Calculated values only: effective hole masses of 8 crystals of space group P4/mmm, obtained with VASP 6.6.1 at the r2SCAN+rVV10 level. Structures used here were first relaxed at the PBEsol level. The column for mean atomic mass is taken from the formula of each crystal.

| crystal | hole mass (mₑ) | mean atomic mass (u) |
|---|---|---|
| TiSnPb2O6 | 0.5 | 67.70 |
| NaTlI2 | 0.6 | 120.29 |
| NaScTi2O6 | 1.2 | 25.97 |
| Tl2BrCl | 0.4 | 131.03 |
| LiTlI2 | 0.5 | 116.28 |
| LuScAl2O6 | 0.7 | 36.99 |
| Tl2BrF | 0.3 | 126.92 |
| Tl2IBr | 0.3 | 153.89 |

In general, the effective hole mass falls as the mean atomic mass rises, with a few departures. Compare NaTlI2 with TiSnPb2O6. The mean atomic mass of NaTlI2 is 120.29 u, that of TiSnPb2O6 67.70 u, and yet the effective hole mass of NaTlI2 (0.6 mₑ) is larger than that of TiSnPb2O6 (0.5 mₑ).